**Crystals that contain oxygen and their calculated minimum direct gaps**

Calculations with AM05 in ABINIT 10.8.3 yielded the minimum direct gaps of 10 crystals that contain oxygen, which are listed below. The structures entering these calculations had been optimized with PBEsol. The mean atomic mass listed in the table follows from the composition and requires no calculation.

```
crystal,structure,mean atomic mass (u),minimum direct gap (eV)
LaAgSO,P3m1,74,0.2
SnO2,P3_121,50,1.8
BaSrTi2O6,P4/mmm,42,1.9
SrSnO3,I4/mcm,51,1.9
KScTi2O6,P4/mmm,28,2.0
SrTiO3,cubic perovskite,37,2.2
RbNbO3,Amm2,45,3.0
Ca3WO6,R-3,40,3.4
YAlO3,Imma,33,4.4
SiO2,rutile,20,5.4
```

As a rule, though not without exceptions, crystals whose mean atomic mass is higher have a smaller minimum direct gap. One departure from the trend involves Ca3WO6 and KScTi2O6: Ca3WO6 has the higher mean atomic mass of the two (40 u versus 28 u) but the larger minimum direct gap (3.4 eV versus 2.0 eV). The minimum direct gap ranges from 0.2 eV for LaAgSO to 5.4 eV for SiO2.